The table below lists 11 films with (11-20) faces with their band gap and ionisation energy. All values were calculated with HSE06 in VASP. Structure relaxation was done beforehand, using PBEsol.

| crystal | crystal structure | film | band gap (eV) | ionisation energy (eV) |
|---|---|---|---|---|
| Zn3Cd2Se2S3(11-20) | R3m | 8.0 Å | 3.08 | 6.65 |
| AlGaSbAs(11-20) | R3m | 12.6 Å | 1.32 | 5.22 |
| GeSnTeS(11-20) | R3m | 8.3 Å | 1.09 | 4.95 |
| Al2BiAs(11-20) | R3m | 8.5 Å | 1.19 | 4.99 |
| MgZn2CdS4(11-20) | R3m | 9.8 Å | 3.43 | 6.71 |
| GeSn4Te5(11-20) | R-3m | 8.8 Å | 0.72 | 4.57 |
| Si3Ge(11-20) | P3m1 | 5.8 Å, H-capped | 2.90 | 5.60 |
| Cd2SeS(11-20) | P3m1 | 6.3 Å | 2.86 | 6.53 |
| Hg3Te2Se(11-20) | P3m1 | 9.1 Å | 1.24 | 5.45 |
| Zn2SeS(11-20) | R3m | 7.8 Å | 3.35 | 6.52 |
| AlInAs2(11-20) | R3m | 8.3 Å | 1.79 | 5.56 |

If you compare pairs of crystals, the one with the higher ionisation energy mostly also has the larger band gap. An example that breaks the pattern: Zn3Cd2Se2S3(11-20) (ionisation energy 6.65 eV, band gap 3.08 eV) and Zn2SeS(11-20) (ionisation energy 6.52 eV, band gap 3.35 eV). Although the ionisation energy of Zn3Cd2Se2S3(11-20) is higher, its band gap is smaller. Compare Si3Ge(11-20) and AlInAs2(11-20). Their ionisation energy is close (5.60 eV versus 5.56 eV), while their band gap is not (2.90 eV versus 1.79 eV). Taking only the 3 crystals that contain zinc, the mean band gap comes to 3.29 eV. The rest of the table gives 1.64 eV. The largest band gap in the table belongs to MgZn2CdS4(11-20) (3.43 eV). The smallest band gap belongs to GeSn4Te5(11-20) (0.72 eV).